## Band gaps across crystals that contain copper

The rows hold 7 crystals that contain copper. Their band gaps are calculated values, obtained with G0W0@PBEsol in VASP 6.6.1. The structures were relaxed beforehand with PBE+D3(BJ). The mean atomic mass is not a calculated result. It follows from the formula.

| crystal | structure | band gap (eV) | mean atomic mass (u) |
|---|---|---|---|
| Cu2WS4 | P-42m | 2.19 | 62.74 |
| Cu2ICl | P4mm | 1.82 | 72.36 |
| GaCuCl4 | P2/m | 1.81 | 45.84 |
| CuBr | P4/nmm | 1.76 | 71.72 |
| CuBr | wurtzite | 1.28 | 71.72 |
| CuBr | zinc blende | 1.27 | 71.72 |
| CuBr | P6_3/mmc | 1.15 | 71.72 |

Band gap and mean atomic mass show no clear relation in this table. Split the table. The 4 crystals that contain bromine average 1.36 eV in band gap, the remaining ones 1.94 eV.